The table below lists the electron affinity and ionisation energy of 19 films with (010) faces, calculated with HSE06@PBE in GPAW. The geometries come from an earlier relaxation with r2SCAN.

```
crystal          crystal structure    film  electron affinity (eV)  ionisation energy (eV)
CaH2(010)                     Pnma   5.3 Å                    0.88                   5.156
NaHO(010)                   P2_1/m  10.1 Å                    1.31                   5.639
ZrHfO4(010)                   Pmmn   3.6 Å                    1.76                   7.310
InI(010)                      Cmcm   6.2 Å                    2.46                   5.189
AlB2N3(010)                     Cc   4.0 Å                    2.84                   6.756
AlGa2As3(010)               Cmc2_1  10.4 Å                    3.54                   5.395
GaIn3P4(010)                    Cm   8.1 Å                    3.54                   5.789
Cd3Se2S(010)                Cmc2_1   3.7 Å                    3.60                   6.259
BiSeI(010)                    Pnma   8.5 Å                    3.72                   6.459
ZnCdSeS(010)                Pmc2_1   7.0 Å                    3.75                   6.409
Ag2S(010)                     Cmcm   6.9 Å                    3.80                   6.789
AlGa2As2P(010)                Imm2   7.9 Å                    3.83                   5.601
B4PN3(010)                      Cm   6.8 Å                    4.02                   6.397
Cd3Te2Se(010)                 Imm2  13.5 Å                    4.03                   5.763
Cd2HgSeS2(010)                  Cm   6.2 Å                    4.08                   6.278
Al4SbAs3(010)                   Cm  10.3 Å                    4.21                   5.532
Ga3InAs2P2(010)                 Cm   6.0 Å                    4.55                   5.565
AlGaAsP(010)                    Cm   5.9 Å                    4.71                   5.788
HfSiO4(010)                   Cmmm   9.8 Å                    4.96                   8.022
```

HfSiO4(010) has the largest electron affinity in the table, at 4.96 eV, whereas the smallest electron affinity belongs to CaH2(010), at 0.88 eV. No clear trend links the ionisation energy to the electron affinity in these results. Although the ionisation energy of NaHO(010) (5.639 eV) is almost equal to that of AlGa2As2P(010) (5.601 eV), their electron affinities differ clearly, at 1.31 eV and 3.83 eV.